For 12 crystals of three elements, bulk modulus, density and transverse speed of sound were calculated with LDA using VASP. The results are given below.

| crystal | structure | bulk modulus (GPa) | density (g/cm³) | transverse speed of sound (km/s) |
|---|---|---|---|---|
| PdPt3Si4 | Pm | 197.42 | 11.387 | 2.6 |
| Co3NiSi2 | P2_1/m | 261.38 | 7.982 | 3.8 |
| GaInO3 | R3c | 192.69 | 7.186 | 3.4 |
| KTaO3 | cubic perovskite | 218.43 | 7.156 | 4.3 |
| BaAgAs | P6_3/mmc | 58.37 | 6.853 | 2.3 |
| PbSnS2 | P4/mmm | 66.44 | 6.722 | 2.2 |
| SrAgAs | P6_3/mmc | 62.54 | 6.428 | 2.4 |
| Zn4TeO7 | F-43m | 154.02 | 5.429 | 2.5 |
| CaLiBi | half-Heusler | 31.65 | 4.844 | 1.7 |
| KNbO3 | R3m | 170.64 | 4.685 | 3.6 |
| AlBAs2 | R3m | 94.35 | 4.368 | 3.8 |
| NaLi2As | Heusler | 40.07 | 3.009 | 3.2 |

Transverse speed of sound ranges from 1.7 km/s for CaLiBi to 4.3 km/s for KTaO3. Crystals with a higher bulk modulus mostly have a higher transverse speed of sound as well. The tendency does not hold for PdPt3Si4 compared with AlBAs2. Although the bulk modulus of PdPt3Si4 is higher (197.42 GPa against 94.35 GPa), its transverse speed of sound, 2.6 km/s, is lower than the 3.8 km/s of AlBAs2. The 4 crystals that contain oxygen have a mean transverse speed of sound of 3.5 km/s. The others have a mean of 2.8 km/s. LDA usually underestimates volumes slightly, so the densities come out slightly high.